## Computed maximum shift of a host atom and outward shift of the neighbours for a set of point defects in crystals that contain silicon

Listed below are 14 point defects in crystals that contain silicon and their maximum shift of a host atom and outward shift of the neighbours, each computed in LAMMPS 22 Jul 2025 with Tersoff.

```
crystal  crystal structure                                                                defect  max. shift of a host atom (Å)  mean outward shift of neighbours (Å)
Si2C                  Imm2                           Si vacancy (next to 4 Si), cell of 29 atoms                          0.301                                 -0.05
Si7C                 P-43m                     C-on-Si antisite (next to 4 Si), cell of 32 atoms                          0.333                                 -0.33
Si5Ge                 C2/m                            Si vacancy (site 3 of 5), cell of 23 atoms                          0.814                                  0.17
SiGe4                 C2/m                     Si-on-Ge antisite (site 2 of 4), cell of 30 atoms                          0.034                                 -0.03
Si3Ge7                 R3m                     Ge-on-Si antisite (site 2 of 3), cell of 30 atoms                          0.035                                  0.03
Si2Ge                P-3m1  Ge vacancy, +1% biaxial strain in the (0001) plane, cell of 23 atoms                          0.147                                  0.15
SiGe7                 P3m1                                   Ge-on-Si antisite, cell of 72 atoms                          0.033                                  0.03
Si3Ge                 P3m1                                          Ge vacancy, cell of 35 atoms                          0.223                                  0.17
Si9Ge                  I-4                                   Si-on-Ge antisite, cell of 40 atoms                          0.035                                 -0.03
SiGe                    Cm                            Ge vacancy (site 3 of 4), cell of 31 atoms                          2.596                                 -0.67
SiGe5                 Imm2                                          Si vacancy, cell of 29 atoms                          0.150                                  0.13
Si7Ge3                Imm2                     Si-on-Ge antisite (site 1 of 2), cell of 30 atoms                          0.035                                 -0.03
Si7Ge                   Cm                            Si vacancy (site 5 of 7), cell of 31 atoms                          1.047                                  0.57
SiC                    R3m    C vacancy, −1% biaxial strain in the (111) plane, cell of 53 atoms                          0.084                                  0.08
```

Of the crystals listed, the Si vacancy in Si7Ge has the largest outward shift of the neighbours, 0.57 Å, and the Ge vacancy in SiGe has the smallest outward shift of the neighbours, -0.67 Å. The maximum shifts of a host atom and outward shifts of the neighbours in the table show no consistent connection.